# Table of minimum direct gaps for crystals of space group Fm-3m that contain chlorine

We calculated the minimum direct gaps of 15 crystals of space group Fm-3m that contain chlorine with PBE in FLEUR MaX-R8.1. The table reports the results. The calculations start from structures relaxed with another method, PBEsol. No calculation enters the mean atomic mass. It is derived from the formula of each crystal.

| crystal | minimum direct gap (eV) | mean atomic mass (u) |
|---|---|---|
| Cs2AgBiCl6 | 2.75 | 80 |
| Rb2TlSbCl6 | 1.25 | 71 |
| Cs2InAgCl6 | 0.91 | 70 |
| Cs2SnCl6 | 2.67 | 66 |
| Rb2PbCl6 | 1.22 | 66 |
| Cs2SeCl6 | 2.82 | 62 |
| Cs2GeCl6 | 2.22 | 61 |
| Ag2SnCl6 | 1.66 | 61 |
| Cs2TiCl6 | 2.30 | 58 |
| Cs2NaAlCl6 | 4.19 | 53 |
| K2AgSbCl6 | 2.34 | 52 |
| K2InAgCl6 | 0.88 | 51 |
| K2TeCl6 | 2.72 | 46 |
| K2CuPCl6 | 1.51 | 39 |
| Na2TiCl6 | 1.99 | 34 |

Of all crystals in the table, Cs2NaAlCl6 has the largest minimum direct gap, at 4.19 eV. The smallest minimum direct gap belongs to K2InAgCl6, at 0.88 eV. Sorting the crystals by minimum direct gap leaves their mean atomic masses without a recognizable pattern. Of the crystals in the table, 7 contain caesium. Their minimum direct gap averages 2.55 eV, against 1.70 eV for the others.